Calculations with PBE, performed in CP2K, provide the work function, density of states near the Fermi level and surface energy of the 10 films with (010) faces gathered in the following table.

```json
[
  {"crystal": "NiPtW(010)", "crystal structure": "Imm2", "film": "7.5 Å", "work function (eV)": 4.864, "DOS within 0.2 eV of the Fermi level (states/eV per atom)": 1.09, "surface energy (J/m²)": 3.020},
  {"crystal": "TaWMo(010)", "crystal structure": "Fmm2", "film": "4.6 Å", "work function (eV)": 4.621, "DOS within 0.2 eV of the Fermi level (states/eV per atom)": 1.19, "surface energy (J/m²)": 2.806},
  {"crystal": "VW2N3(010)", "crystal structure": "Amm2", "film": "4.3 Å", "work function (eV)": 4.301, "DOS within 0.2 eV of the Fermi level (states/eV per atom)": 0.66, "surface energy (J/m²)": 2.382},
  {"crystal": "Ta2WMoSi8(010)", "crystal structure": "Cmm2", "film": "4.0 Å", "work function (eV)": 4.527, "DOS within 0.2 eV of the Fermi level (states/eV per atom)": 0.93, "surface energy (J/m²)": 2.183},
  {"crystal": "ZrHfN(010)", "crystal structure": "Cmmm", "film": "15.4 Å", "work function (eV)": 3.206, "DOS within 0.2 eV of the Fermi level (states/eV per atom)": 0.64, "surface energy (J/m²)": 2.132},
  {"crystal": "WMo3N2(010)", "crystal structure": "Imm2", "film": "8.5 Å", "work function (eV)": 3.682, "DOS within 0.2 eV of the Fermi level (states/eV per atom)": 0.64, "surface energy (J/m²)": 2.038},
  {"crystal": "ZrTa4C5(010)", "crystal structure": "Immm", "film": "6.8 Å", "work function (eV)": 3.502, "DOS within 0.2 eV of the Fermi level (states/eV per atom)": 0.34, "surface energy (J/m²)": 1.610},
  {"crystal": "PtSi(010)", "crystal structure": "Pnma", "film": "7.3 Å", "work function (eV)": 4.903, "DOS within 0.2 eV of the Fermi level (states/eV per atom)": 0.40, "surface energy (J/m²)": 1.468},
  {"crystal": "Al2Ni3Sb2(010)", "crystal structure": "Cm", "film": "5.9 Å", "work function (eV)": 4.587, "DOS within 0.2 eV of the Fermi level (states/eV per atom)": 0.59, "surface energy (J/m²)": 1.083},
  {"crystal": "Ag3O4(010)", "crystal structure": "P2_1/c", "film": "9.3 Å", "work function (eV)": 6.202, "DOS within 0.2 eV of the Fermi level (states/eV per atom)": 0.64, "surface energy (J/m²)": 0.917}
]
```

On the whole, the density of states near the Fermi level is higher where the surface energy is higher, although the trend is not strict. An example of an exception is provided by ZrTa4C5(010) and Ag3O4(010). The surface energy is higher for ZrTa4C5(010) (1.610 J/m²) than for Ag3O4(010) (0.917 J/m²), but the density of states near the Fermi level is lower for ZrTa4C5(010), at 0.34 states/eV per atom against 0.64 states/eV per atom. If we separate the 5 crystals that contain tungsten from the rest, their mean surface energy is 2.486 J/m², against 1.442 J/m² for the others.